We calculated the volume per atom and lattice parameter c of 10 crystals of space group P4_2/mnm that contain phosphorus with PBE, using VASP. The results are collected in the table. Unlike the other columns, the mean atomic mass followed directly from the formula.

```
crystal  volume per atom (Å³)  mean atomic mass (u)  c (Å)
ScCr4P2                  12.9                    45   3.85
ZrCr4P2                  12.9                    52   3.81
DyMn4P2                  13.0                    63   3.69
TbNi4P2                  13.0                    65   3.61
YNi4P2                   12.9                    55   3.61
CaFe4P2                  12.7                    46   3.60
HoNi4P2                  12.8                    66   3.60
ErNi4P2                  12.8                    66   3.60
LuNi4P2                  12.6                    67   3.58
HfCo4P2                  11.9                    68   3.51
```

The lattice parameter c ranged from 3.51 Å for HfCo4P2 to 3.85 Å for ScCr4P2. As a tendency, a larger volume per atom went with a larger lattice parameter c in this table. An exception to this was found in TbNi4P2 compared with ScCr4P2: 13.0 Å³ against 12.9 Å³ for the volume per atom, which is larger for TbNi4P2, but 3.61 Å against 3.85 Å for the lattice parameter c, which is smaller for TbNi4P2. We split the table into the 5 crystals that contain nickel and the rest. Their mean lattice parameters c were 3.60 Å and 3.69 Å.